### Crystals that contain chromium: maximum zone-centre phonon frequency without LO shift and volume per atom

13 crystals that contain chromium, each with its maximum zone-centre phonon frequency without LO shift and volume per atom. The numbers come from my MACE-MPA-0 calculations in MACE.

```
crystal,"max. phonon at Γ, no LO shift (cm⁻¹)",volume per atom (Å³)
CrAgWS4 (P2/m),356,21.51
ScCrGa2 (P4/mmm),197,16.58
Cr3Fe3Bi2 (P-6m2),171,16.39
Cr3W4 (C2/m),263,14.38
TaNbMnCr3 (R3m),322,13.72
CrIn2O4 (spinel),509,13.68
Cr3Fe3Ni2P2 (P-4m2),367,13.49
Y2MnCrO6 (P-6m2),704,12.97
LaYCr2O6 (R3),687,11.97
TiCrSiN (R3m),347,11.41
Zr2CrN3 (I4/mmm),569,11.36
Zr4VCr2N7 (C2/m),538,10.87
TaCrN2 (R-3m),529,9.55
```

Crystals with a larger volume per atom mostly have a lower maximum zone-centre phonon frequency without LO shift. Y2MnCrO6 and TaCrN2 go against this. Y2MnCrO6 has the larger volume per atom (12.97 Å³ against 9.55 Å³), yet its maximum zone-centre phonon frequency without LO shift is higher: 704 cm⁻¹ against 529 cm⁻¹. Mean maximum zone-centre phonon frequency without LO shift: 633 cm⁻¹ for the 3 crystals that contain oxygen, 366 cm⁻¹ for the rest.

These results say nothing about whether each crystal can actually be made, and some have never left paper.